## Point defects in crystals that contain tin: density of states near the Fermi level and maximum shift of a host atom

This table holds 9 point defects in crystals that contain tin. The density of states near the Fermi level and maximum shift of a host atom shown for each were calculated with PBE in GPAW.

\begin{tabular}{lrrrr}
\hline
crystal & crystal structure & defect & DOS within 0.4 eV of the Fermi level (states/eV per atom) & max. shift of a host atom (Å) \\
\hline
Si3Ge4Sn & P3m1 & Si vacancy (next to 4 Si), cell of 31 atoms & 0.179 & 1.97 \\
Si3GeSnC3 & P3m1 & C vacancy (next to 4 Si), cell of 31 atoms & 0.166 & 1.32 \\
Si4Ge2SnC3 & Cm & C vacancy (site 1 of 3), cell of 29 atoms & 0.199 & 0.75 \\
GeSn7 & P-43m & Sn vacancy (next to 4 Sn), cell of 31 atoms & 0.330 & 0.59 \\
SnGeSiC & R3m & Si vacancy, cell of 27 atoms & 0.192 & 0.45 \\
Si3Ge3SnC & R3m & Ge vacancy (site 1 of 3), cell of 31 atoms & 0.188 & 0.22 \\
Ti2SnC & P6\_3/mmc & H interstitial, cell of 33 atoms & 0.472 & 0.13 \\
Ge2Sn & P3m1 & Ge-on-Sn antisite (site 2 of 2), cell of 24 atoms & 0.098 & 0.13 \\
Mg2Sn & antifluorite & Mg interstitial, cell of 25 atoms & 0.195 & 0.10 \\
\hline
\end{tabular}

The highest density of states near the Fermi level in the table belongs to the H interstitial in Ti2SnC (0.472 states/eV per atom), the lowest to the Ge-on-Sn antisite in Ge2Sn (0.098 states/eV per atom). Sorting the table by maximum shift of a host atom does not bring the density of states near the Fermi level values into any recognizable order.